For each of 7 crystals of space group R3m, the band gap and effective electron mass were calculated using rSCAN as implemented in VASP, and the results are collected in the following table. The crystal structures had previously been relaxed with PBEsol.

| crystal | band gap (eV) | electron mass (mₑ) |
|---|---|---|
| SiC | 2.244 | 0.5 |
| TiSi6C7 | 1.109 | 1.0 |
| Ba4GeTe4Se | 1.000 | 0.4 |
| Si7SnC8 | 0.904 | 0.5 |
| Al3Ga4Sb7 | 0.736 | 0.1 |
| SiGe | 0.729 | 0.3 |
| Al8Sb4AsP3 | 0.712 | 0.3 |

The values of band gap span the interval between 0.712 eV, for Al8Sb4AsP3, and 2.244 eV, for SiC. In most cases, a crystal whose effective electron mass is larger also has a band gap that is larger. A comparison of Al8Sb4AsP3 and Al3Ga4Sb7 runs against this tendency. Al8Sb4AsP3 has the larger effective electron mass of the two (0.3 mₑ against 0.1 mₑ), while its band gap (0.712 eV) is smaller than that of Al3Ga4Sb7 (0.736 eV).